### Tantalum vacancies, computed outward shift of the neighbours and defect formation energy

The following table contains the outward shift of the neighbours and defect formation energy of 12 tantalum vacancies. All values are calculated, using PBEsol in the unnamed plane-wave code.

```
crystal,crystal structure,defect,mean outward shift of neighbours (Å),defect formation energy (eV)
TaAlO4,Pbcn,"Ta vacancy, cell of 47 atoms",0.15,18.31
Ba2TaAlO6,Fm-3m,"Ta vacancy, cell of 39 atoms",0.16,17.25
ZrTaC2,C2/m,"Ta vacancy, cell of 31 atoms",0.11,6.61
Ta5NbC3,Cm,"Ta vacancy (site 2 of 5), cell of 35 atoms",0.05,5.65
HfTa2NbC4,C2/m,"Ta vacancy, cell of 31 atoms",0.07,5.45
TaCr2,P6_3/mmc,"Ta vacancy, cell of 35 atoms",-0.03,4.95
Ta3NbC4,Cmmm,"Ta vacancy (site 1 of 2), cell of 31 atoms",0.03,4.61
TiTaC,Imma,"Ta vacancy, cell of 23 atoms",0.00,4.29
Zr2TaCo2Si3,Cmc2_1,"Ta vacancy, cell of 47 atoms",-0.03,3.46
TiTa4Al18W,Cmmm,"Ta vacancy (site 2 of 2), cell of 47 atoms",-0.03,1.67
Ta3B4,Immm,"Ta vacancy (7-fold site), cell of 34 atoms",-0.03,1.50
TaSn2,I4/mcm,"Ta vacancy, cell of 23 atoms",-0.01,1.14
```

The Ta vacancy in TaAlO4 shows the highest defect formation energy, 18.31 eV, whereas the Ta vacancy in TaSn2 shows the lowest, 1.14 eV. There is a general tendency for the defect formation energy to be higher in crystals whose outward shift of the neighbours is larger. The tendency does not hold for the Ta vacancy in TaSn2 and the Ta vacancy in TaCr2. Although the outward shift of the neighbours of the Ta vacancy in TaSn2 is larger (-0.01 Å, compared with -0.03 Å), its defect formation energy of 1.14 eV is lower than the 4.95 eV of the Ta vacancy in TaCr2. The defect energies are for neutral defects, with atoms exchanged against the pure elements.